Using SevenNet-0 as implemented in SevenNet 0.13.0, the maximum shift of a host atom and outward shift of the neighbours were computed for 15 point defects in crystals that contain nitrogen. The table summarizes these values.

```
crystal,crystal structure,defect,max. shift of a host atom (Å),mean outward shift of neighbours (Å)
Si3Ge3N8,R-3m,"Si vacancy (6-fold site), cell of 27 atoms",0.11,0.11
WN,WC type,"W vacancy, cell of 35 atoms",0.14,0.08
YSc4In2N7,Cm,"Sc vacancy (site 4 of 4), cell of 27 atoms",0.22,0.18
ZnSiN2,R3m,"Zn-on-Si antisite, −1.2% biaxial strain in the (0001) plane, cell of 28 atoms",0.23,0.22
YSc2Ga2N5,R-3m,"Y-on-Sc antisite, cell of 30 atoms",0.11,0.09
AlInSbN,P3m1,"Sb-on-In antisite (3-fold site), cell of 32 atoms",0.15,0.06
YSc2InN4,P2/m,"Sc-on-Y antisite, cell of 32 atoms",0.07,-0.07
Si3Ge2SnN8,C2,"Si vacancy (site 2 of 2), cell of 27 atoms",0.33,0.09
Si3N4,Fd-3m,"Si vacancy (4-fold site), cell of 27 atoms",0.22,0.21
Hf5CN4,R-3m,"N vacancy (site 1 of 2), cell of 29 atoms",0.07,0.02
TaN,P-62m,"Ta vacancy (6-fold site), cell of 35 atoms",0.10,0.06
Ta5NbN6,Pm,"Nb-on-Ta antisite (site 5 of 5), cell of 24 atoms",0.05,0.04
AlB7N8,Cm,"B vacancy (site 3 of 7), cell of 47 atoms",0.18,0.15
ZrHfCrN3,P3m1,"N vacancy (next to 3 Cr and 3 Hf), cell of 35 atoms",0.20,-0.08
NbMoN2,Pmm2,"Nb-on-Mo antisite, cell of 32 atoms",0.04,0.02
```

- A larger outward shift of the neighbours usually goes together with a larger maximum shift of a host atom in this table.
- The comparison of the Ta vacancy in TaN with the N vacancy in ZrHfCrN3 runs against this pattern. Although the Ta vacancy in TaN has a larger outward shift of the neighbours (0.06 Å versus -0.08 Å), its maximum shift of a host atom of 0.10 Å is smaller than that of the N vacancy in ZrHfCrN3 (0.20 Å).
- The 4 crystals that contain silicon have a mean outward shift of the neighbours of 0.16 Å, compared with 0.05 Å for the others.
- The largest outward shift of the neighbours in the table belongs to the Zn-on-Si antisite in ZnSiN2 (0.22 Å), while the N vacancy in ZrHfCrN3 has the smallest (-0.08 Å).